**Calculated volume per atom and formation energy for crystals of three elements**

The volume per atom and formation energy shown here for 19 crystals of three elements come from PET-OMat-S calculations run in UPET 0.3.1.

| crystal | structure | volume per atom (Å³) | formation energy (eV/atom) |
|---|---|---|---|
| Pd3PtGe4 | Cmc2_1 | 16.69 | -0.46 |
| Al2GaN3 | I-4m2 | 11.01 | -1.13 |
| Sc3GaN4 | Imma | 11.19 | -1.45 |
| Al3CuRu | I4mm | 13.85 | -0.43 |
| K4ZnSb2 | C222_1 | 40.38 | -0.43 |
| Zn3Pt3Sn2 | P-6m2 | 17.30 | -0.27 |
| Co3Ni3W2 | Amm2 | 11.69 | -0.07 |
| MnFe3Ni4 | I4/mmm | 11.28 | -0.04 |
| CrCoSb4 | Fdd2 | 21.60 | -0.01 |
| GeSn2C | Cm | 22.46 | 0.57 |
| TaVGe | I4/mmm | 16.52 | -0.11 |
| V6BC3 | Amm2 | 9.32 | -0.49 |
| Y2AsN | P3m1 | 24.83 | -1.14 |
| B3Sb2As | I-4m2 | 16.88 | 0.30 |
| HfCr4C5 | R-3m | 9.25 | -0.03 |
| SrAgAs | P6_3/mmc | 25.57 | -0.79 |
| ThYP4 | Pmn2_1 | 20.44 | -1.01 |
| GaIn3N4 | Pm | 14.93 | -0.07 |
| Pt7IrSi8 | Pm | 15.17 | -0.69 |

No clear relation between volume per atom and formation energy can be seen in this table. The volume per atom of Sc3GaN4 is 11.19 Å³, close to the 11.28 Å³ of MnFe3Ni4, yet the formation energy is -1.45 eV/atom against -0.04 eV/atom. The largest volume per atom in the table belongs to K4ZnSb2 (40.38 Å³), the smallest to HfCr4C5 (9.25 Å³). Averaged over the 3 crystals that contain antimony, the volume per atom is 26.29 Å³. For the rest it is 15.72 Å³.